For 8 crystals that contain lead, we calculated the band gaps with PBE, using CP2K. The results are given below. The geometries entering these calculations had been relaxed with PBEsol. The mean atomic mass is not a calculated result but follows directly from the chemical formula.

| crystal | structure | band gap (eV) | mean atomic mass (u) |
|---|---|---|---|
| Ba2PbAs2O8 | P1 | 3.5 | 58.44 |
| CaHfSnPbO6 | F-43m | 3.4 | 64.05 |
| ScNbPb2O6 | Amm2 | 2.6 | 64.83 |
| ZrHfPb2O6 | P4mm | 2.2 | 78.01 |
| ZrTi2Pb3O9 | P4mm | 1.5 | 63.50 |
| MoPb2 | P6_222 | 0.0 | 170.12 |
| CaTa3Pb2O9 | P4/mmm | 0.0 | 76.09 |
| Ag3Pb3AsP2 | P-6 | 0.0 | 120.23 |

Where the band gap is larger, the mean atomic mass is usually lower. The trend does not hold for ScNbPb2O6 and ZrTi2Pb3O9. Although the band gap of ScNbPb2O6 is larger (2.6 eV compared with 1.5 eV), its mean atomic mass is higher, at 64.83 u against 63.50 u.